Results of a calculation of band gap and maximum atomic spin moment for crystals that contain fluorine

The following table gives calculated values of band gap and maximum atomic spin moment for 13 crystals that contain fluorine. The calculations were carried out in the unnamed plane-wave code at the r2SCAN level. The mean atomic mass is included for comparison. It follows from the formula and is not an outcome of the calculations.

| crystal | band gap (eV) | max. spin moment of an atom (μB) | mean atomic mass (u) |
|---|---|---|---|
| Cs2TlMoF6 (Fm-3m) | 2.6 | 1.706 | 68.01 |
| CuBiF4 (Cmmm) | 0.0 | 0.085 | 58.09 |
| Cs3CoF6 (Fm-3m) | 0.0 | 3.104 | 57.17 |
| In2NiF4 (I4/mmm) | 2.2 | 1.718 | 52.05 |
| NiAuF6 (R-3) | 0.0 | 1.750 | 46.21 |
| CsLiCoF4 (P4/mmm) | 0.0 | 2.521 | 39.25 |
| BaMnF6 (Fm-3m) | 3.6 | 2.571 | 38.28 |
| CaMnPF (P4/nmm) | 0.0 | 3.349 | 36.25 |
| RbFeF4 (P4/mmm) | 2.4 | 3.945 | 36.22 |
| SrMnF6 (R-3m) | 3.4 | 2.565 | 32.07 |
| KCoF3 (cubic perovskite) | 0.0 | 2.620 | 31.01 |
| MnNiF6 (R-3) | 1.9 | 2.651 | 28.45 |
| TiMnF6 (R-3) | 1.8 | 4.392 | 27.10 |

CaMnPF and RbFeF4 have nearly the same mean atomic mass, 36.25 u and 36.22 u, but clearly different values of band gap, namely 0.0 eV and 2.4 eV. The values of mean atomic mass give no useful indication of the band gap within this set of crystals. Averaged over the 3 crystals that contain cobalt, the band gap comes to 0.0 eV, compared with 1.8 eV for the others.